# Calculation of maximum zone-centre phonon frequency without LO shift, bulk modulus and elastic constant C33 for crystals that contain gallium

This table contains 16 crystals that contain gallium. Their maximum zone-centre phonon frequency without LO shift, bulk modulus and elastic constant C33 were computed in MACE 0.3.16 with MACE-MPA-0.

| crystal | structure | max. phonon at Γ, no LO shift (cm⁻¹) | bulk modulus (GPa) | C33 (GPa) |
|---|---|---|---|---|
| NaEuGa6 | P4/mmm | 224 | 38.4 | 56.6 |
| Ga2BiAs | P3m1 | 215 | 42.4 | 78.6 |
| AlGaInSb3 | P3m1 | 285 | 46.1 | 88.1 |
| NaGa6Pd | P4/mmm | 208 | 49.8 | 89.9 |
| GaIn5As5P | P3m1 | 311 | 54.1 | 100.3 |
| GaInSbN | R3m | 465 | 55.1 | 103.0 |
| Sc2GaCo | P4/mmm | 218 | 87.7 | 118.8 |
| Ga5SbAs2P2 | R3m | 348 | 63.7 | 126.8 |
| Al4Ga3As7 | R3m | 344 | 76.2 | 138.6 |
| Ga5As2P2N | R3m | 534 | 75.1 | 151.2 |
| AlGaS3 | R32 | 350 | 91.1 | 156.6 |
| Y2ScGaO6 | R3 | 586 | 155.4 | 204.8 |
| Ga4InN5 | I-4 | 632 | 146.9 | 212.4 |
| Sc3Zn2GaO8 | R-3m | 615 | 162.2 | 267.2 |
| La2TiGaO6 | P4/mmm | 627 | 194.7 | 292.4 |
| Ga2Fe3Mo3 | R-3m | 224 | 190.1 | 365.3 |

The lowest maximum zone-centre phonon frequency without LO shift was calculated for NaGa6Pd and the highest for Ga4InN5, with values of 208 cm⁻¹ and 632 cm⁻¹ respectively. Where the elastic constant C33 is higher, the maximum zone-centre phonon frequency without LO shift is mostly higher too. One exception is given by Ga2Fe3Mo3, whose elastic constant C33 (365.3 GPa) is higher than that of GaInSbN (103.0 GPa) while its maximum zone-centre phonon frequency without LO shift (224 cm⁻¹) is lower than that of GaInSbN (465 cm⁻¹).